For 10 crystals of the Cu3Au type that contain germanium, the table lists lattice parameter a and density. These are calculated values, obtained with PBEsol in VASP. The mean atomic masses come straight from the chemical formulae rather than from the calculations.

| crystal | a (Å) | mean atomic mass (u) | density (g/cm³) |
|---|---|---|---|
| V3Ge | 3.7461 | 56 | 7.1 |
| Cr3Ge | 3.6163 | 57 | 8.0 |
| Mn3Ge | 3.5935 | 59 | 8.5 |
| Fe3Ge | 3.5838 | 60 | 8.7 |
| Ni3Ge | 3.5259 | 62 | 9.4 |
| Co3Ge | 3.5155 | 62 | 9.5 |
| Cu3Ge | 3.6602 | 66 | 8.9 |
| Nb3Ge | 4.0529 | 88 | 8.8 |
| Ru3Ge | 3.7907 | 94 | 11.5 |
| Pd3Ge | 3.8681 | 98 | 11.2 |

The density ranges from 7.1 g/cm³ for V3Ge up to 11.5 g/cm³ for Ru3Ge. Broadly, the higher the density, the higher the mean atomic mass, though the rule is not strict. Co3Ge goes against this: its density is higher than that of Nb3Ge (9.5 g/cm³ against 8.8 g/cm³), yet its mean atomic mass is lower (62 u against 88 u). Nb3Ge has heavier atoms than Co3Ge and yet is less dense. That is entirely down to the space they occupy, a volume per atom of 16.64 Å³ against 10.86 Å³. Compare Cu3Ge and Nb3Ge: nearly equal in density (8.9 g/cm³, 8.8 g/cm³), yet clearly apart in mean atomic mass (66 u, 88 u).